### Crystals that contain indium: calculated density, longitudinal speed of sound, heat capacity at 300 K and Young's modulus

This table collects calculated density, longitudinal speed of sound, heat capacity at 300 K and Young's modulus for 10 crystals that contain indium, obtained with PET-OMAD-S in UPET.

| crystal | density (g/cm³) | longitudinal speed of sound (km/s) | isobaric heat capacity at 300 K (J/(K·mol of atoms)) | Young's modulus (GPa) |
|---|---|---|---|---|
| Ga3InN4 (Cm) | 6.373 | 6.5 | 18.5 | 209 |
| InBN2 (I-42d) | 6.679 | 7.6 | 15.1 | 306 |
| AlIn3As4 (P-4m2) | 5.197 | 4.1 | 23.5 | 67 |
| Na3ScIn2S6 (C2/m) | 3.626 | 5.0 | 23.9 | 75 |
| Zr3InN4 (Pm-3m) | 7.638 | 7.0 | 20.5 | 295 |
| In2Cu3RhO6 (C2/m) | 6.624 | 5.4 | 19.9 | 102 |
| InN (zinc blende) | 6.884 | 5.4 | 19.7 | 137 |
| Li2InRh (F-43m) | 6.374 | 4.2 | 22.6 | 69 |
| In4AsP3 (P-4m2) | 4.989 | 4.5 | 23.0 | 77 |
| In3BN4 (P-43m) | 6.879 | 6.4 | 17.9 | 220 |

Of all entries, Na3ScIn2S6 has the highest heat capacity at 300 K, 23.9 J/(K·mol of atoms), and InBN2 the lowest, 15.1 J/(K·mol of atoms). As a tendency, heat capacity at 300 K and Young's modulus move in opposite directions across these crystals.

The tendency does not hold for Zr3InN4 and Ga3InN4. With 20.5 J/(K·mol of atoms) against 18.5 J/(K·mol of atoms), Zr3InN4 leads in heat capacity at 300 K, while its Young's modulus of 295 GPa is higher than the 209 GPa of Ga3InN4. Averaged over the 5 crystals that contain nitrogen, the heat capacity at 300 K is 18.3 J/(K·mol of atoms), compared with 22.6 J/(K·mol of atoms) for the rest.